**Crystals of space group I-4m2: calculated mean nearest-neighbour distance, elastic constant C13 and elastic constant C11**

The table below collects the calculated mean nearest-neighbour distance, elastic constant C13 and elastic constant C11 of 9 crystals of space group I-4m2, obtained with PBE in VASP 6.6.1.

| crystal | mean nearest-neighbour distance (Å) | C13 (GPa) | C11 (GPa) |
|---|---|---|---|
| AlB2PN2 | 1.7784 | 127 | 457 |
| Zr2TiSiO8 | 1.7967 | 135 | 336 |
| Hf2SiSnO8 | 1.8519 | 134 | 273 |
| TiSi2C3 | 1.9263 | 129 | 394 |
| LuTaO4 | 2.0187 | 120 | 348 |
| Al3As2N | 2.2322 | 67 | 170 |
| Ga3BiP2 | 2.4802 | 39 | 107 |
| MgCd4TeS4 | 2.5780 | 43 | 79 |
| Cd2HgTe3 | 2.8694 | 29 | 56 |

Broadly, the mean nearest-neighbour distance and the elastic constant C13 move in opposite directions, with some exceptions. For Hf2SiSnO8, the mean nearest-neighbour distance of 1.8519 Å exceeds the 1.7784 Å of AlB2PN2, yet its elastic constant C13 is higher, 134 GPa against 127 GPa, contrary to the trend. Between AlB2PN2 and Cd2HgTe3 lies the full spread in mean nearest-neighbour distance, from 1.7784 Å to 2.8694 Å.